Calculated mean nearest-neighbour distance, density of states near the Fermi level, density and Fermi velocity of elemental crystals

The following table holds results for 9 elemental crystals, namely their mean nearest-neighbour distance, density of states near the Fermi level, density and Fermi velocity. These were computed with vdW-DF-C09 in SIESTA.

```
crystal  structure  mean nearest-neighbour distance (Å)  DOS within 0.2 eV of the Fermi level (states/eV per atom)  density (g/cm³)  mean Fermi velocity (×10⁵ m/s)
Al             hcp                                 2.82                                                      0.414             2.71                           14.75
S            Pm-3m                                 2.56                                                      0.455             3.16                           14.82
Y              hcp                                 3.48                                                      1.942             4.76                            2.58
Fe             bcc                                 2.42                                                      0.941             8.48                            4.13
Cu             fcc                                 2.52                                                      0.285             9.34                           11.37
Co             fcc                                 2.45                                                      1.161             9.37                            3.70
Tl             hcp                                 3.40                                                      0.413            11.56                           11.45
Ru             bcc                                 2.62                                                      1.971            12.07                            3.69
Ir             fcc                                 2.72                                                      0.928            22.50                            7.86
```

Across most of the table, the crystals with a higher density of states near the Fermi level are the ones with a lower Fermi velocity. One exception is S compared with Cu: its density of states near the Fermi level is higher, 0.455 states/eV per atom against 0.285 states/eV per atom, but its Fermi velocity of 14.82 ×10⁵ m/s is higher than the 11.37 ×10⁵ m/s of Cu. The two ends of the Fermi velocity column are S, whose value of 14.82 ×10⁵ m/s is the highest, and Y, whose value of 2.58 ×10⁵ m/s is the lowest.